## Calculated Debye temperature, lattice parameter a and elastic constant C11 of crystals with the fluorite structure

For this exercise we take 18 crystals with the fluorite structure and tabulate their Debye temperature, lattice parameter a and elastic constant C11, values that were calculated with PET-OMat-S using UPET.

```
crystal	elastic Debye temperature (K)	a (Å)	C11 (GPa)
CrH2	430.63	4.134	200.2
VH2	724.36	4.213	261.8
NbH2	561.67	4.579	272.6
LuH2	376.89	5.015	136.6
HfO2	494.29	5.071	559.4
ZrO2	615.93	5.118	519.0
NiSi2	406.51	5.429	179.5
NiCu2	233.27	5.463	138.0
CeO2	444.44	5.463	334.8
CoCu2	172.79	5.497	117.2
CoGe2	330.92	5.654	190.0
NiGe2	246.75	5.726	156.4
NiAs2	284.61	5.884	180.8
MnAl2	446.26	5.914	126.0
RuGe2	214.30	5.942	148.8
TiAl2	287.88	6.204	86.9
CuSn2	177.39	6.498	104.4
PtSn2	81.36	6.547	115.7
```

Broadly speaking, the crystals with a higher Debye temperature are also those with a higher elastic constant C11, though the link is a tendency rather than a rule. One exception is MnAl2 compared with NiAs2. Its Debye temperature of 446.26 K exceeds the 284.61 K of NiAs2, while its elastic constant C11 of 126.0 GPa is lower than the 180.8 GPa of NiAs2.